The following table gives bulk modulus, Debye temperature and effective electron mass for 12 crystals that contain aluminium. These are calculated values, obtained with CP2K at the LDA level.

\begin{tabular}{lrrr}
\hline
crystal & bulk modulus (GPa) & elastic Debye temperature (K) & electron mass (mₑ) \\
\hline
Al2CuAgTe4 (I-42m) & 57.7 & 222.21 & 0.101 \\
AlGa2InSb4 (Pm) & 53.6 & 253.63 & 0.023 \\
AlGaAg2S4 (I-4) & 79.7 & 275.71 & 0.167 \\
Al2SbAs (P3m1) & 63.5 & 330.36 & 0.111 \\
Al2TlP3 (I-4m2) & 78.7 & 357.64 & 0.135 \\
Al4As3P (P3m1) & 77.7 & 417.07 & 0.339 \\
Al3Ga2InP6 (P31m) & 86.0 & 443.41 & 0.298 \\
Al3AsP2 (P3m1) & 83.6 & 484.86 & 0.319 \\
Al3BAs2P2 (Pmm2) & 92.5 & 498.64 & 0.363 \\
AlGaIn2O6 (P-6m2) & 203.2 & 552.23 & 0.238 \\
Al3P2N (I-4m2) & 110.9 & 614.65 & 0.250 \\
GaAlN2 (P3m1) & 201.8 & 741.95 & 0.264 \\
\hline
\end{tabular}

At the top of the range for Debye temperature is GaAlN2, with 741.95 K. At the bottom is Al2CuAgTe4, with 222.21 K. A higher bulk modulus tends to go with a higher Debye temperature, although not in every case. AlGaAg2S4 and Al4As3P are an exception: the bulk modulus of AlGaAg2S4 is higher (79.7 GPa against 77.7 GPa), but its Debye temperature of 275.71 K is lower than that of Al4As3P (417.07 K).